For each of 9 crystals that contain carbon, we calculated the Young's modulus and elastic constant C11 with PET-MAD-S 1.6, using UPET 0.3.1, and the results are collected in the table below.

```
crystal      structure  Young's modulus (GPa)  C11 (GPa)
TiTa2CN2         P-6m2                  410.5      500.4
Ti2VCN2         I4/mmm                  377.8      484.6
Si3SnC4          P-43m                  369.1      332.7
YB2C2           P4/mbm                  261.2      451.6
SnC        zinc blende                  210.5      202.8
HfSiC2           P-4m2                  165.6      307.1
Al5AsC3         P6_3mc                  160.9      198.1
Cs4PdPtC4        P-3m1                   31.2       35.4
GePb5C2            R3m                   18.9       62.3
```

The elastic constant C11 follows the Young's modulus fairly well here. In most pairs of crystals, the one with the higher Young's modulus also has the higher elastic constant C11. One exception is worth pointing out: Si3SnC4 has a higher Young's modulus than YB2C2 (369.1 GPa against 261.2 GPa), but its elastic constant C11 is lower, 332.7 GPa compared with 451.6 GPa.